**Computed mean nearest-neighbour distance and formation energy of crystals that contain titanium**

For 12 crystals that contain titanium, the mean nearest-neighbour distance and formation energy given below were calculated with LDA using CP2K. The formula alone fixes the mean atomic mass, so this column is not a calculated result.

```
crystal,mean nearest-neighbour distance (Å),formation energy (eV/atom),mean atomic mass (u)
Sc2TiSiO7 (Cm),1.761,-3.5557,25.26
Mg2TiSnO6 (R3),1.952,-2.7321,31.12
TiMnO3 (Imma),1.946,-2.6460,30.16
Zr3TiN4O2 (Amm2),1.945,-2.4076,40.96
Ti5VN6 (C2/m),2.060,-2.1366,31.19
Ti2SiO2 (I-4m2),1.947,-1.7213,31.16
Ti3P2N2 (P2_1/m),2.015,-1.1807,33.37
Zr3Ti3In2C2 (P-4m2),2.327,-0.5945,67.09
TiNi3 (Cu3Au type),2.489,-0.5218,55.99
TiMoH (Cm),1.815,-0.2960,48.27
TiAl3 (C2/m),2.719,-0.1746,32.20
Ti2P4Se (P-6m2),2.338,-0.0891,42.66
```

Of all entries, Ti2P4Se has the highest formation energy (-0.0891 eV/atom) and Sc2TiSiO7 has the lowest (-3.5557 eV/atom). A higher formation energy tends to go with a higher mean atomic mass in this table. The tendency does not hold for TiAl3 and Zr3Ti3In2C2. Although TiAl3 has the higher formation energy, -0.1746 eV/atom compared with -0.5945 eV/atom, its mean atomic mass of 32.20 u is lower than the 67.09 u of Zr3Ti3In2C2. Ti2SiO2 and Zr3TiN4O2 form a further exception: Ti2SiO2 has the higher formation energy (-1.7213 eV/atom against -2.4076 eV/atom), yet its mean atomic mass of 31.16 u is lower than the 40.96 u of Zr3TiN4O2. Of the crystals listed, 5 contain oxygen. Their mean formation energy is -2.6125 eV/atom, compared with -0.7133 eV/atom for the others.